### Lattice parameter a and density across crystals of space group Pm-3m that contain oxygen

Here are 6 crystals of space group Pm-3m that contain oxygen with their lattice parameter a and density. These values come from PBE calculations run in GPAW. The mean atomic mass isn't a calculated result. It follows directly from the chemical formula.

| crystal | a (Å) | mean atomic mass (u) | density (g/cm³) |
|---|---|---|---|
| CeZr3O8 | 5.20 | 45.1 | 6.4 |
| BaCd3O4 | 5.03 | 67.3 | 7.0 |
| SiPb3O | 4.99 | 133.1 | 8.9 |
| Na3IO | 4.74 | 42.4 | 3.3 |
| Na3BrO | 4.61 | 33.0 | 2.8 |
| Na3ClO | 4.54 | 24.1 | 2.1 |

There is a general tendency for the lattice parameter a to be larger when the density is higher, but it is a tendency, not a strict rule. SiPb3O and CeZr3O8 go against the trend. The density is higher for SiPb3O (8.9 g/cm³ versus 6.4 g/cm³), but the lattice parameter a of SiPb3O (4.99 Å) is smaller than that of CeZr3O8 (5.20 Å). Take Na3ClO 4.54 Å, Na3BrO 4.61 Å, Na3IO 4.74 Å. Only one element changes, moving down the periodic table, and the lattice parameter a goes up at each step. Of all the entries, Na3ClO has the smallest lattice parameter a (4.54 Å), while CeZr3O8 has the largest (5.20 Å). Among the 3 crystals that contain sodium, the mean lattice parameter a is 4.63 Å. The remaining crystals give 5.07 Å.